### Table of band gap, ionisation energy and electron affinity for films that contain hafnium

Here are 7 films that contain hafnium with their band gap, ionisation energy and electron affinity, calculated with HSE06@PBE using GPAW. Before these calculations, I relaxed the structures with r2SCAN.

```
crystal         crystal structure    film  band gap (eV)  ionisation energy (eV)  electron affinity (eV)
HfO2(100)                  Pca2_1  10.4 Å            6.0                    8.33                    2.34
HfSiO4(010)                  Cmmm   6.6 Å            4.1                    8.57                    4.51
Hf2N2O(101)                I4/mmm   7.4 Å            3.9                    5.79                    1.94
Na2HfZnO4(010)               C2/m   7.8 Å            3.2                    5.44                    2.21
HfGeO4(100)                  Cmmm   9.7 Å            2.4                    8.92                    6.48
HfSiC2(11-20)                P3m1   8.4 Å            2.0                    4.18                    2.20
HfSe2(001)                 P2_1/c  13.2 Å            1.8                    5.79                    3.98
```

On the whole, the ionisation energy rises with the electron affinity in this table. Compare Na2HfZnO4(010) with Hf2N2O(101). The electron affinity of Na2HfZnO4(010) is larger (2.21 eV against 1.94 eV), and still its ionisation energy of 5.44 eV is lower than that of Hf2N2O(101), which is 5.79 eV. The highest ionisation energy belongs to HfGeO4(100) (8.92 eV), while HfSiC2(11-20) has the lowest (4.18 eV).